The density of states near the Fermi level, change in volume per atom, distance to the site's neighbours and maximum atomic spin moment of point defects in crystals that contain iron

The table below lists the density of states near the Fermi level, change in volume per atom, distance to the site's neighbours and maximum atomic spin moment of 6 point defects in crystals that contain iron, all calculated at the r2SCAN level with VASP.

| crystal | crystal structure | defect | DOS within 0.4 eV of the Fermi level (states/eV per atom) | change in volume (%) | mean distance to neighbours (Å) | max. spin moment of an atom (μB) |
|---|---|---|---|---|---|---|
| Fe | fcc | 12.5% Co | 0.925 | -1.61 | 2.56 | 2.9 |
| GaFe | CsCl type | Li-doped, cell of 32 atoms | 0.777 | 1.71 | 2.67 | 2.6 |
| Fe2As | P4/nmm | Pt-doped, cell of 24 atoms | 0.571 | 2.15 | 2.66 | 3.0 |
| FeCo | CsCl type | Be-doped, cell of 32 atoms | 0.493 | -0.56 | 2.44 | 3.0 |
| Fe2O3 | R-3c | 8.33% P | 0.344 | 1.39 | 2.24 | 4.1 |
| Ba2NbFeO6 | P4/mmm | 4.17% Cl | 0.180 | 4.79 | 2.44 | 3.9 |

In most cases, the crystal with the larger maximum atomic spin moment of a given pair is the one with the lower density of states near the Fermi level. Compare Fe with 12.5% Co with Li-doped GaFe: the maximum atomic spin moment is larger for Fe with 12.5% Co (2.9 μB, against 2.6 μB), whereas the density of states near the Fermi level is higher (0.925 states/eV per atom, against 0.777 states/eV per atom).